This table collects the mean nearest-neighbour distance and formation energy of 9 crystals of space group C2/m. The values come from PBEsol calculations carried out in Quantum ESPRESSO. The column of mean atomic mass derives from composition alone.

\begin{tabular}{lrrr}
\hline
crystal & mean atomic mass (u) & mean nearest-neighbour distance (Å) & formation energy (eV/atom) \\
\hline
LiFeS2O8 & 21.2 & 1.558 & -1.562 \\
Mg2Ge3O8 & 30.3 & 1.902 & -2.107 \\
HfSi3O8 & 32.6 & 1.809 & -2.876 \\
Zr3Si2O10 & 32.7 & 1.817 & -3.041 \\
Ti2SiGe & 49.1 & 2.593 & -0.584 \\
Ba2Cu3AgO4 & 63.7 & 1.991 & -1.315 \\
CsYNi4As4 & 75.6 & 2.462 & -0.526 \\
Nb3Mo5 & 94.8 & 2.720 & -0.083 \\
Hf4CN3 & 96.0 & 2.247 & -1.765 \\
\hline
\end{tabular}

A larger mean nearest-neighbour distance generally goes with a higher mean atomic mass. Compare Ti2SiGe and Hf4CN3. The mean nearest-neighbour distance is larger for Ti2SiGe (2.593 Å) than for Hf4CN3 (2.247 Å), while the mean atomic mass is lower for Ti2SiGe (49.1 u) than for Hf4CN3 (96.0 u). At the two ends of the range in mean nearest-neighbour distance stand Nb3Mo5, with 2.720 Å, and LiFeS2O8, with 1.558 Å.